## Gap between filled and empty levels and maximum atomic spin moment of point defects in crystals that contain tellurium

Here we look at 13 point defects in crystals that contain tellurium. The table shows their gap between filled and empty levels and maximum atomic spin moment. We calculated these values with HSE06, using VASP 6.6.1. The crystal structures were relaxed before these calculations. This was done with another method, PBE.

| crystal | crystal structure | defect | gap between filled and empty levels (eV) | max. spin moment of an atom (μB) |
|---|---|---|---|---|
| CrGeTe3 | – | 25% V, sheet | 1.01 | 3.44 |
| MgTe | wurtzite | Ga-doped, cell of 36 atoms | 0.26 | 0.24 |
| BiTeI | – | 14.3% Si, sheet | 0.92 | 0.21 |
| GaTe | – | Sb-doped, sheet, cell of 36 atoms | 0.37 | 0.20 |
| KBiTe2 | R-3m | As-doped, −0.8% biaxial strain in the (0001) plane, cell of 28 atoms | 0.28 | 0.19 |
| CdTe | zinc blende | Cd vacancy, cell of 31 atoms | 0.00 | 0.16 |
| MgZnCd2Te4 | I-4 | Au-doped, cell of 32 atoms | 0.16 | 0.15 |
| Sb2Te3 | – | 5.56% Si, sheet | 0.27 | 0.14 |
| Sb2Te2Se | – | As-doped, sheet, cell of 35 atoms | 0.12 | 0.11 |
| ZnHgTeSe | R3m | In-doped, cell of 28 atoms | 0.00 | 0.09 |
| ZnCdTe2 | P3m1 | Bi-doped, cell of 36 atoms | 0.00 | 0.04 |
| Mg2TeSe | P-4m2 | Br-doped, cell of 32 atoms | 0.00 | 0.01 |
| Ba2TeO | C2/m | O vacancy, +0.75% biaxial strain in the (11-20) plane, cell of 35 atoms | 0.08 | 0.00 |

The maximum atomic spin moment and the gap between filled and empty levels tend to move together. Where the maximum atomic spin moment is larger, the gap between filled and empty levels is usually larger too. A few crystals may not follow this. Be careful with this trend. For the Cd vacancy in CdTe, the maximum atomic spin moment is 0.16 μB and the gap between filled and empty levels is 0.00 eV. For As-doped Sb2Te2Se, the maximum atomic spin moment is 0.11 μB and the gap between filled and empty levels is 0.12 eV. Here the larger maximum atomic spin moment comes with a gap between filled and empty levels that is smaller. Now split the table into two groups. 3 crystals contain selenium. Their mean gap between filled and empty levels is 0.04 eV. The remaining crystals have a mean gap between filled and empty levels of 0.34 eV.